This table holds 17 point defects in crystals that contain germanium. Each row gives the distance to the site's neighbours and change in volume per atom, calculated with PBE in VASP.

| crystal | crystal structure | defect | mean distance to neighbours (Å) | change in volume (%) |
|---|---|---|---|---|
| GeSn2N4 | Pm | S-doped, cell of 28 atoms | 2.458 | 4.7 |
| SiGeN2O | Cm | 25% Ga | 1.892 | 4.6 |
| GeSnO4 | Cmmm | F-doped, cell of 24 atoms | 2.173 | 3.4 |
| Mg4SiGe | P4/mmm | Bi-doped, cell of 24 atoms | 2.896 | 3.1 |
| Pd4Si3Ge | Pm | 8.33% Sb, −3% biaxial strain in the (010) plane | 2.726 | 2.1 |
| Ge3N4 | I-43d | 12.5% C | 1.914 | 2.1 |
| MgGeP2 | I-42d | Sb-doped, cell of 32 atoms | 2.704 | 1.9 |
| Pt4Si3Ge | Pm | 8.33% As | 2.745 | 1.1 |
| SiGe | P3m1 | Ga-doped, cell of 32 atoms | 2.436 | 0.6 |
| Si2Ge | C2/m | 25% Ga | 2.442 | 0.3 |
| Mn3Ge | P6_3/mmc | Ga-doped, cell of 24 atoms | 2.593 | 0.2 |
| Si13Ge | R3m | As-doped, cell of 42 atoms | 2.453 | 0.1 |
| WSiGe | I4mm | Ga-doped, cell of 27 atoms | 2.696 | 0.0 |
| Si3Ge7Sn2 | P3m1 | 25% In | 2.679 | −0.2 |
| CaBe2Ge2 | P4/nmm | Al-doped, cell of 30 atoms | 2.440 | −0.4 |
| Si2Ge3Sn7 | P3m1 | 4.76% Ga | 2.633 | −1.5 |
| Si7Ge3 | R3m | B-doped, cell of 30 atoms | 2.118 | −2.9 |

At the top of the change in volume per atom scale stands S-doped GeSn2N4, with 4.7 %. At the bottom stands B-doped Si7Ge3, with −2.9 %. We find no clear link between the change in volume per atom and the distance to the site's neighbours in these crystals.